The table lists the net spin moment per atom, minimum optical phonon frequency and density of 8 crystals of space group Fm-3m, calculated with r2SCAN in VASP 6.6.1. The mean atomic mass is fixed by the formula and is not an output of the calculations.

| crystal | mean atomic mass (u) | net moment per atom (μB) | min. optical phonon at Γ (cm⁻¹) | density (g/cm³) |
|---|---|---|---|---|
| Rb2VF6 | 37.32 | 0.1 | -777.1 | 3.643 |
| Rb2MnF6 | 37.76 | 0.3 | 83.9 | 3.737 |
| Ba2MnWO6 | 60.94 | 0.5 | 89.8 | 7.305 |
| Ba2NiMoO6 | 52.53 | 0.2 | 124.9 | 6.681 |
| Ba2TaFeO6 | 60.74 | 0.5 | 126.0 | 7.541 |
| FeW3 | 151.84 | 0.5 | 152.1 | 16.791 |
| GaFe3 | 59.31 | 1.9 | 181.4 | 8.121 |
| NbFe3 | 65.11 | 1.5 | 217.9 | 8.296 |

The density and the minimum optical phonon frequency tend to rise together. Compare Ba2MnWO6 with Ba2NiMoO6: the density is 7.305 g/cm³ and 6.681 g/cm³ respectively, so Ba2MnWO6 has the higher density, yet its minimum optical phonon frequency is lower (89.8 cm⁻¹ against 124.9 cm⁻¹).

A negative frequency in the table stands for an imaginary phonon mode, so the structure is not stable in the form considered.